Films with (11-20) faces: mean nearest-neighbour distance, band gap and ionisation energy

Listed here are 13 films with (11-20) faces with their mean nearest-neighbour distance, band gap and ionisation energy, as calculated with LDA in GPAW 26.7.0.

```
crystal           crystal structure   film  mean nearest-neighbour distance (Å)  band gap (eV)  ionisation energy (eV)
BaCuP(11-20)               P6_3/mmc  4.1 Å                                2.466          0.744                   3.014
Si2Ge5C(11-20)                 P3m1  3.8 Å                                2.144          0.445                   4.959
Ga2GeTe(11-20)                  R3m  4.2 Å                                2.468          1.068                   5.200
AlGaInAs3(11-20)               P3m1  8.1 Å                                2.452          1.020                   5.288
BeSnAs2(11-20)                  R3m  3.9 Å                                2.275          0.707                   5.354
Hg2TeS(11-20)                   R3m  4.3 Å                                2.519          1.237                   5.375
InAgAsI(11-20)                  R3m  6.5 Å                                2.590          0.915                   5.492
Cd3Te2Se(11-20)                P3m1  4.5 Å                                2.618          1.857                   5.588
GaAlAs2(11-20)                  R3m  4.0 Å                                2.380          1.652                   5.625
ZnCdPF(11-20)                 P-6m2  4.0 Å                                2.241          1.586                   5.834
Cd2TeSe(11-20)                 P3m1  4.4 Å                                2.573          2.126                   5.838
Zn2AsBr(11-20)                  R3m  4.1 Å                                2.336          2.318                   5.939
MgGeO3(11-20)                   R-3  9.8 Å                                1.872          2.698                   7.256
```

No crystal here exceeds the mean nearest-neighbour distance of Cd3Te2Se(11-20), which is 2.618 Å, and none falls below that of MgGeO3(11-20), which is 1.872 Å. I find no clear connection between mean nearest-neighbour distance and ionisation energy among these crystals. BaCuP(11-20) and Ga2GeTe(11-20) have nearly the same mean nearest-neighbour distance, 2.466 Å and 2.468 Å, but clearly different ionisation energies: 3.014 eV and 5.200 eV.